Films with (111) faces compared by work function and maximum atomic spin moment

This table brings together 13 films with (111) faces and their work function and maximum atomic spin moment. The numbers come from PBE calculations run in SIESTA 5.4.2. The structures used here come from an earlier relaxation with PBEsol.

\begin{tabular}{lrrrr}
\hline
crystal & crystal structure & film & work function (eV) & max. spin moment of an atom (μB) \\
\hline
Fe3Os3Ge2(111) & – & 8 Å, Os at the surface & 4.61 & 2.29 \\
Ni(111) & fcc & 10.0 Å & 4.96 & 0.66 \\
Co3Au(111) & Cu3Au type & 8.4 Å & 4.80 & 1.78 \\
Cs2IrCl6(111) & Fm-3m & 17.5 Å & 5.52 & 0.56 \\
Mn3Ge(111) & Cu3Au type & 6.2 Å & 4.31 & 2.32 \\
Fe3Ni(111) & Cu3Au type & 6.0 Å & 4.69 & 2.73 \\
MnNi3(111) & Cu3Au type & 8.1 Å & 4.67 & 3.56 \\
TaMnPt6(111) & – & 9 Å, Ta at the surface & 5.27 & 3.82 \\
Fe3Ge(111) & Cu3Au type & 6.2 Å & 4.51 & 2.33 \\
Fe(111) & bcc & 8.9 Å & 3.58 & 2.98 \\
Co3Mo(111) & Cu3Au type & 6.1 Å & 4.81 & 0.70 \\
NbMnPt6(111) & – & 9 Å, Nb at the surface & 5.18 & 3.82 \\
FePd3(111) & Cu3Au type & 4.4 Å & 4.96 & 3.41 \\
\hline
\end{tabular}

In this table, the work function and the maximum atomic spin moment show no clear relation to each other.